# Crystals of three elements compared by elastic constant C13, shear modulus and density

Here are 12 crystals of three elements. Their elastic constant C13, shear modulus and density were calculated with MACE-MPA-0 in MACE.

```
crystal	structure	C13 (GPa)	shear modulus (GPa)	density (g/cm³)
AlGaS3	R-3c	35.5	30.22	3.4
GdMn2Sb2	P-3m1	36.4	17.27	6.9
GeSn6C5	P31m	70.1	43.04	6.5
Zr3HfS8	P4/mmm	70.8	10.49	4.8
MgZn5O6	R3	92.3	40.76	5.0
CoNiPd	P3m1	105.8	87.51	9.8
CoNi2Pd	P3m1	112.3	81.26	9.6
MnCoRh6	P-6m2	122.8	100.05	11.1
Pt6SiGe2	P-6	168.1	21.52	16.0
Fe3Co2Pt7	P-4m2	187.8	103.18	16.0
VMo2N3	P-6m2	243.2	169.89	8.2
CrMoC2	P-3m1	267.1	195.02	7.5
```

CrMoC2 tops the table in shear modulus with 195.02 GPa, while Zr3HfS8 sits at the bottom with 10.49 GPa. Crystals with a higher shear modulus mostly have a higher elastic constant C13 too. AlGaS3 and Zr3HfS8 go against this: AlGaS3 has the higher shear modulus (30.22 GPa vs 10.49 GPa), yet its elastic constant C13 is lower (35.5 GPa vs 70.8 GPa). GeSn6C5 and Pt6SiGe2 also break the trend: GeSn6C5 has the higher shear modulus (43.04 GPa against 21.52 GPa), yet its elastic constant C13 is lower (70.1 GPa against 168.1 GPa).